# Crystals that contain indium: calculated minimum direct gaps

Using VASP 6.6.1 at the AM05 level, we have calculated the minimum direct gaps of 9 crystals that contain indium. The results are collected in the table below. All structures had been optimised with r2SCAN before the present calculations. Values of the mean atomic mass are derived from the formula rather than from the calculations.

```
crystal	mean atomic mass (u)	minimum direct gap (eV)
InTlS2 (I4/mcm)	95.8	0.8
Ba3In2Se3O3 (Imm2)	84.2	0.5
In3AsP2 (P-4m2)	80.2	0.2
Ba3In2S3O3 (Imm2)	71.4	1.0
LaYIn2O6 (P3m1)	55.3	1.6
YSc3In2N6 (Amm2)	44.8	0.8
ScInO3 (R-3c)	41.6	2.0
AlInO3 (R-3c)	38.0	2.2
InPO4 (I4_1/amd)	35.0	3.2
```

A higher mean atomic mass is, for the most part, accompanied by a smaller minimum direct gap. Comparing InTlS2 with In3AsP2 illustrates a departure from the trend. With a mean atomic mass of 95.8 u against 80.2 u, InTlS2 might be expected to follow the pattern, yet its minimum direct gap of 0.8 eV is larger than the 0.2 eV found for In3AsP2. A mean minimum direct gap of 1.8 eV is obtained for the 6 crystals that contain oxygen, as opposed to 0.6 eV for the rest of the set.